The band gap, electron affinity and ionisation energy given here for 10 films that contain indium are calculated values (PBE, SIESTA). The structures used in these calculations had previously been relaxed with PBEsol.

```
crystal             crystal structure    film  band gap (eV)  electron affinity (eV)  ionisation energy (eV)
AlInAs2(11-20)                    R3m   8.3 Å          1.241                    3.83                    5.07
AlInCdO4(11-20)                   R3m   6.6 Å          1.382                    4.59                    5.97
GaIn4Sb3As2(11-20)                R3m   4.4 Å          1.329                    3.47                    4.80
Al2GaIn2P5(11-20)                 R3m   8.0 Å          1.352                    4.02                    5.37
In3AsPN(11-20)                   P3m1   6.0 Å          0.465                    4.26                    4.72
GaIn4P5(100)                     Imm2   4.1 Å          1.818                    3.45                    5.27
In3Sb2As(11-20)                  P3m1   6.8 Å          0.292                    4.28                    4.57
InAlN2(11-20)                    P3m1   9.9 Å          1.129                    4.03                    5.16
AlIn4As3P2(100)                    C2  14.0 Å          0.956                    3.31                    4.27
YSc2InN4(100)                   I-4m2   9.3 Å          1.029                    2.42                    3.45
```

For most pairs of crystals in the table, the one with the larger band gap also has the higher ionisation energy. An exception is GaIn4Sb3As2(11-20): its band gap is larger than that of InAlN2(11-20) (1.329 eV against 1.129 eV), yet its ionisation energy is lower (4.80 eV against 5.16 eV). Of the crystals in the table, GaIn4P5(100) has the largest band gap (1.818 eV) and In3Sb2As(11-20) the smallest band gap (0.292 eV). The 3 crystals that contain gallium have a mean band gap of 1.500 eV, compared with 0.928 eV for the others.